Calculated density of states near the Fermi level and Fermi velocity of crystals of two elements

The table lists 19 crystals of two elements with their density of states near the Fermi level and Fermi velocity, calculated with WC in FLEUR. Geometries: relaxed earlier with PBEsol. The column of mean atomic mass was obtained from the formula alone.

```
crystal   structure  mean atomic mass (u)  DOS within 0.2 eV of the Fermi level (states/eV per atom)  mean Fermi velocity (×10⁵ m/s)
SrBi           Cmcm                 148.3                                                      0.737                           3.982
NaSb         P4/mmm                  72.4                                                      0.306                          11.719
LaHg      CsCl type                 169.8                                                      1.379                           3.532
CaSi2     CdI2 type                  32.1                                                      0.196                           6.445
Hf2Au        I4/mmm                 184.7                                                      0.364                           4.940
ZnSe      rock salt                  72.2                                                      0.292                           5.061
Ti3In    Cu3Au type                  64.6                                                      1.050                           2.176
TiW            Cmmm                 115.9                                                      1.355                           4.161
RuW            R-3m                 142.5                                                      0.930                           5.659
AlW            Cmmm                 105.4                                                      0.469                           7.254
WMo            R-3m                 139.9                                                      0.761                           6.848
NaTl          Fd-3m                 113.7                                                      0.320                           7.034
AgRu         P4/mmm                 104.5                                                      1.363                           3.768
TiGe3        I4/mmm                  66.4                                                      0.611                           4.596
FePd           R-3m                  81.1                                                      0.820                           4.012
ZrAs      rock salt                  83.1                                                      0.496                           7.364
NiCu3        I4/mmm                  62.3                                                      0.465                           5.538
NiW            Pmma                 121.3                                                      0.745                           3.925
ZrAg         P4/nmm                  99.5                                                      0.555                           5.037
```

LaHg has the highest density of states near the Fermi level (1.379 states/eV per atom) and CaSi2 the lowest density of states near the Fermi level (0.196 states/eV per atom). The Fermi velocity and the density of states near the Fermi level tend to move in opposite directions. An exception is WMo: its Fermi velocity is higher than that of Hf2Au (6.848 ×10⁵ m/s against 4.940 ×10⁵ m/s), yet its density of states near the Fermi level is higher (0.761 states/eV per atom against 0.364 states/eV per atom). Averaged over the 3 crystals that contain titanium, the density of states near the Fermi level is 1.005 states/eV per atom. Over the remaining crystals it is 0.637 states/eV per atom.